Overview of the calculated minimum direct gaps of crystals of space group F-43m

For 12 crystals of space group F-43m, the minimum direct gaps were calculated with WC using FLEUR, and the results are given in the table. Prior to these calculations, the structures were relaxed with PBEsol. No calculation is required for the mean atomic mass, which is determined by the formula.

| crystal | minimum direct gap (eV) | mean atomic mass (u) |
|---|---|---|
| KHfTiBiO6 | 1.31 | 57.0 |
| NaHfTiBiO6 | 1.33 | 55.4 |
| MgIn4CdO8 | 1.45 | 51.7 |
| BaNaZrBiO6 | 1.47 | 55.7 |
| MgZnFeH6 | 1.97 | 16.8 |
| MgGa4CdO8 | 2.29 | 38.8 |
| KCaZrNbO6 | 2.37 | 35.9 |
| KCaZrTaO6 | 2.73 | 44.7 |
| Si5GeN8 | 3.50 | 23.2 |
| MgSc4CdO8 | 3.56 | 31.8 |
| MgAl4CdO8 | 3.56 | 26.6 |
| TiGeO4 | 4.46 | 30.7 |

Values of the minimum direct gap range from 1.31 eV for KHfTiBiO6 to 4.46 eV for TiGeO4. Across the table, a higher mean atomic mass mostly coincides with a smaller minimum direct gap.

The tendency does not hold for MgSc4CdO8 and MgZnFeH6. With a mean atomic mass of 31.8 u, MgSc4CdO8 exceeds MgZnFeH6 (16.8 u), but its minimum direct gap, 3.56 eV, is larger than that of MgZnFeH6, 1.97 eV. In the comparison of TiGeO4 with Si5GeN8, a similar deviation is observed. The higher mean atomic mass is found for TiGeO4, with 30.7 u against 23.2 u, while the minimum direct gap of TiGeO4, 4.46 eV, is larger than the 3.50 eV calculated for Si5GeN8. Along the series MgAl4CdO8 3.56 eV, MgGa4CdO8 2.29 eV, MgIn4CdO8 1.45 eV, in which one element is replaced by the next member of its group, the minimum direct gap falls at each step. The 3 crystals that contain bismuth have a mean minimum direct gap of 1.37 eV, compared with 2.88 eV for the remaining crystals.